For 14 elemental crystals, the Fermi velocity and density of states near the Fermi level were computed at the PBEsol level with PySCF 2.15.1. The results are collected in the table.

| crystal | structure | mean Fermi velocity (×10⁵ m/s) | DOS within 0.2 eV of the Fermi level (states/eV per atom) |
|---|---|---|---|
| Cu | fcc | 11.09 | 0.29 |
| Cu | P6_3/mmc | 9.90 | 0.30 |
| Si | I4_1/amd | 12.67 | 0.35 |
| Sn | I4_1/amd | 13.14 | 0.46 |
| Pb | fcc | 14.71 | 0.49 |
| In | Pm-3m | 13.56 | 0.53 |
| Mo | bcc | 8.19 | 0.62 |
| Bi | fcc | 13.28 | 0.69 |
| Ir | fcc | 8.23 | 0.87 |
| Ce | hcp | 3.38 | 1.57 |
| Ti | fcc | 3.62 | 1.64 |
| Sc | fcc | 2.81 | 1.82 |
| Sm | hcp | 2.37 | 2.15 |
| Tb | hcp | 1.21 | 2.97 |

Where the Fermi velocity is higher, the density of states near the Fermi level is, as a rule, lower. Against this trend, the density of states near the Fermi level of Pb (0.49 states/eV per atom) is higher than that of Cu (fcc) (0.29 states/eV per atom), even though the Fermi velocity of Pb (14.71 ×10⁵ m/s) is higher than that of Cu (fcc) (11.09 ×10⁵ m/s). Also inconsistent with the tendency are the values for In and Cu (P6_3/mmc). The density of states near the Fermi level of In is higher (0.53 states/eV per atom against 0.30 states/eV per atom), even though In has the higher Fermi velocity (13.56 ×10⁵ m/s against 9.90 ×10⁵ m/s).